### Work function and surface energy across films with (11-20) faces

Below are 8 films with (11-20) faces. For each, work function and surface energy were computed with PBEsol in Quantum ESPRESSO.

| crystal | crystal structure | film | work function (eV) | surface energy (J/m²) |
|---|---|---|---|---|
| Si7C(11-20) | P3m1 | 5.4 Å | 4.98 | 0.96 |
| WSiC2(11-20) | P6_3mc | 7.7 Å | 4.74 | 2.18 |
| MnSiSb2(11-20) | P3m1 | 8.1 Å | 4.66 | 0.28 |
| Ag3Au(11-20) | R-3m | 4.3 Å | 4.64 | 1.24 |
| AlCo(11-20) | R-3m | 9.4 Å | 4.19 | 2.10 |
| NbCu(11-20) | NiAs type | 6.0 Å | 4.02 | 2.18 |
| TiNbAlC(11-20) | P-6m2 | 4.6 Å | 3.79 | 2.77 |
| NaMoSO(11-20) | R3m | 4.6 Å | 2.90 | 0.53 |

Surface energy and work function show no clear relation in this table. The work function ranges from 2.90 eV for NaMoSO(11-20) to 4.98 eV for Si7C(11-20).